For 11 crystals of space group R3m, we calculated the formation energy, mean nearest-neighbour distance and density with MACE-MPA-0, running MACE 0.3.16. Here is what came out. Unlike the other columns, the mean atomic mass comes straight from the formula rather than from the calculations.

| crystal | formation energy (eV/atom) | mean nearest-neighbour distance (Å) | density (g/cm³) | mean atomic mass (u) |
|---|---|---|---|---|
| ZrSi3O8 | -2.96 | 1.648 | 2.1 | 25.29 |
| SrMgSO | -2.08 | 2.506 | 3.8 | 40.00 |
| Al8Sb4As3P | -0.30 | 2.496 | 3.8 | 59.91 |
| Al5Sb2As3 | -0.32 | 2.511 | 3.9 | 60.32 |
| ZrRuPb2O6 | -1.85 | 2.142 | 8.4 | 70.27 |
| TiNb2Co7Mo3 | -0.13 | 2.487 | 9.1 | 71.85 |
| HfTaNb2C3 | -0.64 | 2.220 | 10.7 | 83.04 |
| Ga2BiAs | -0.11 | 2.571 | 6.2 | 105.84 |
| In2SbAs | -0.16 | 2.730 | 5.4 | 106.58 |
| Hg2Pb2SeS3 | -0.23 | 2.710 | 6.3 | 123.84 |
| Pt3SnPbTeS | -0.28 | 2.521 | 10.7 | 152.97 |

Where the formation energy is higher, the mean atomic mass is usually higher too. A case that breaks the pattern is TiNb2Co7Mo3 next to Pt3SnPbTeS. Its formation energy is higher, -0.13 eV/atom compared with -0.28 eV/atom, and still its mean atomic mass is lower, 71.85 u compared with 152.97 u.

The same happens with Al8Sb4As3P and ZrRuPb2O6. At -0.30 eV/atom, Al8Sb4As3P has the higher formation energy (-1.85 eV/atom for ZrRuPb2O6), and still its mean atomic mass of 59.91 u is lower than the 70.27 u found for ZrRuPb2O6. Ga2BiAs comes out on top for formation energy with -0.11 eV/atom, while ZrSi3O8 sits at the bottom with -2.96 eV/atom. If we take only the 3 crystals that contain oxygen, their mean formation energy is -2.30 eV/atom, while the rest of the table averages -0.27 eV/atom.

These calculations don't settle whether each crystal can be made. A few of them exist only on paper so far.